Here we look at 12 point defects in crystals that contain indium. For each one, the maximum gap near the Fermi level, maximum shift of a host atom and outward shift of the neighbours were computed with r2SCAN, using VASP 6.6.1, and the results are collected in the table.

```
crystal,crystal structure,defect,max. gap near the Fermi level (eV),max. shift of a host atom (Å),mean outward shift of neighbours (Å)
Al5InAs5P,Cm,"As vacancy (site 5 of 5), cell of 35 atoms",0.5,0.933,-0.183
Al2In3AsP4,Cm,"P vacancy (site 2 of 4), cell of 29 atoms",0.5,0.533,-0.255
AlInAsP,R3m,"Al-on-As antisite (next to 3 Al and 1 In), cell of 32 atoms",0.5,0.104,0.067
AlGa2InAs4,Pm,"In-on-Ga antisite (site 1 of 2), cell of 32 atoms",0.7,0.143,0.133
YSc2In3N6,Cm,"Sc vacancy (site 1 of 2), cell of 23 atoms",0.8,0.215,0.168
AlGa2InP4,Amm2,"P-on-In antisite, cell of 32 atoms",0.9,0.142,-0.080
Al2Ga2InN5,R3m,"In-on-Al antisite (site 2 of 2), cell of 30 atoms",1.3,0.204,0.202
In2CdSe4,P-42m,"Se vacancy, cell of 27 atoms",1.5,0.544,-0.115
ScInN2,Pmm2,"In-on-Sc antisite (site 3 of 3), cell of 24 atoms",1.8,0.052,0.036
Sc2AlIn2N5,C2/m,"Al-on-In antisite, cell of 30 atoms",2.0,0.244,-0.084
Al2GaInO6,Cm,"O vacancy (next to 2 Ga and 1 In), cell of 29 atoms",2.5,0.533,-0.125
Al2GaInN4,P-42m,"N vacancy, cell of 31 atoms",2.7,0.410,-0.012
```

A crystal with a larger maximum shift of a host atom will, more often than not, have a smaller outward shift of the neighbours. Not every pair follows this rule. The In-on-Al antisite in Al2Ga2InN5 has a larger maximum shift of a host atom than the In-on-Sc antisite in ScInN2 (0.204 Å against 0.052 Å), yet its outward shift of the neighbours is larger: 0.202 Å against 0.036 Å. The same kind of deviation appears for the Sc vacancy in YSc2In3N6 and the P-on-In antisite in AlGa2InP4. Although the Sc vacancy in YSc2In3N6 has the larger maximum shift of a host atom of the two (0.215 Å versus 0.142 Å), its outward shift of the neighbours is larger: 0.168 Å for the Sc vacancy in YSc2In3N6 and -0.080 Å for the P-on-In antisite in AlGa2InP4. Compare the In-on-Ga antisite in AlGa2InAs4 and the P-on-In antisite in AlGa2InP4. Their maximum shift of a host atom is almost identical (0.143 Å and 0.142 Å), while their outward shift of the neighbours differs clearly (0.133 Å and -0.080 Å). Averaged over the 5 crystals that contain nitrogen, the outward shift of the neighbours is 0.062 Å, compared with -0.080 Å for the remaining crystals. Scanning the outward shift of the neighbours column, you will find the largest value for the In-on-Al antisite in Al2Ga2InN5, at 0.202 Å, and the smallest for the P vacancy in Al2In3AsP4, at -0.255 Å.